**Crystals that contain carbon: electronic permittivity and maximum zone-centre phonon frequency without LO shift**

We start from a table of 15 crystals that contain carbon. The columns give the electronic permittivity and maximum zone-centre phonon frequency without LO shift, which were obtained from PBEsol calculations run in Quantum ESPRESSO.

```
crystal     structure  electronic relative permittivity  max. phonon at Γ, no LO shift (cm⁻¹)
CaC2              P-1                               4.2                                  1879
SrC2           I4/mmm                               3.7                                  1875
K2PdC2          P-3m1                               5.6                                  1850
NaCO2          P2_1/c                               2.4                                  1650
CO2             Fd-3m                               2.9                                  1372
BC2N           P222_1                               5.6                                  1243
CO2            P3_121                               3.5                                  1174
SiC3             P3m1                               7.3                                  1107
SiC3            P-4m2                               7.2                                  1055
GeSiC2           P3m1                               7.6                                   854
SiSnC2           P3m1                               8.3                                   845
Si4SnC5           I-4                               7.8                                   818
GeSiC2          P-4m2                               7.6                                   781
GeC              P3m1                               8.0                                   775
Be2C     antifluorite                               7.0                                   711
```

The highest maximum zone-centre phonon frequency without LO shift in the table belongs to CaC2 (1879 cm⁻¹). The lowest belongs to Be2C (711 cm⁻¹). Comparing the columns, crystals with a higher electronic permittivity mostly have a lower maximum zone-centre phonon frequency without LO shift. Compare SiSnC2 and Be2C. SiSnC2 has the higher electronic permittivity, 8.3 against 7.0. But its maximum zone-centre phonon frequency without LO shift, 845 cm⁻¹, is higher than the 711 cm⁻¹ of Be2C.